This table summarizes calculated values of refractive index and birefringence for 10 crystals of four elements. Each value comes from EV93, as implemented in VASP. The crystal structures entering these calculations had been relaxed with r2SCAN in a prior step.

```
crystal     structure  long-wavelength refractive index  birefringence, extraordinary less ordinary index
Ti2SiGeO8       I-4m2                              2.40                                           -0.0196
Sc2CuAgO4       P-6m2                              2.37                                           -0.1183
Al2CuAgO4       P-6m2                              2.34                                           -0.1888
La2ZnSiO6         R-3                              2.20                                           -0.0315
La2CdSiO6         R-3                              2.18                                           -0.0712
La2MgSiO6         R-3                              2.15                                           -0.0167
CaLa2SiO6         R-3                              2.14                                           -0.0535
Ba3SrNb2O9      P-3m1                              2.10                                           -0.0988
SrCa3Nb2O9      P-3m1                              1.96                                           -0.1785
CuBC4N4         P-43m                              1.78                                            0.0000
```

Within this table, the birefringence and the refractive index show no clear relation to each other. Among these crystals, Ti2SiGeO8 has the highest refractive index, at 2.40, while CuBC4N4 has the lowest, at 1.78.